Runs with PBEsol in VASP give the density of states near the Fermi level and defect formation energy of 11 point defects in crystals that contain ruthenium shown below.

```
crystal   crystal structure                                                                        defect  DOS within 0.4 eV of the Fermi level (states/eV per atom)  defect formation energy (eV)
RuMoN2             P6_3/mmc                                                  Ru vacancy, cell of 31 atoms                                                      0.620                         −2.38
IrRu                 P4/mmm                                           Ir-on-Ru antisite, cell of 32 atoms                                                      0.901                         −0.10
Ru6WMo                P-6m2                              W-on-Ru antisite (site 2 of 2), cell of 24 atoms                                                      0.886                          0.46
Al2CoRu              P4/mmm                                           Al-on-Ru antisite, cell of 32 atoms                                                      0.488                          0.55
Ru3Sb            Cu3Au type                                                  Ru vacancy, cell of 31 atoms                                                      1.537                          0.91
Al6Cu2Ru              P-3m1                                                  Cu vacancy, cell of 35 atoms                                                      0.362                          0.96
Pt5Ru3                 C2/m                          Ru vacancy (next to 5 Pt and 7 Ru), cell of 23 atoms                                                      1.124                          1.98
IrRuO4                 Cmmm         Ir vacancy, −1.5% biaxial strain in the (100) plane, cell of 23 atoms                                                      0.546                          2.71
ThRu2              I4_1/amd    Ru-on-Th antisite, +1% biaxial strain in the (001) plane, cell of 24 atoms                                                      1.212                          2.99
RuB2                   Pmmn                                                  Ru vacancy, cell of 23 atoms                                                      0.265                          3.36
AlRu                 P4/mmm  Ru-on-Al antisite, −2.4% biaxial strain in the (001) plane, cell of 32 atoms                                                      0.786                          3.66
```

Knowing the defect formation energy of a crystal here says little about its density of states near the Fermi level. The highest defect formation energy belongs to the Ru-on-Al antisite in AlRu (3.66 eV), the lowest to the Ru vacancy in RuMoN2 (−2.38 eV).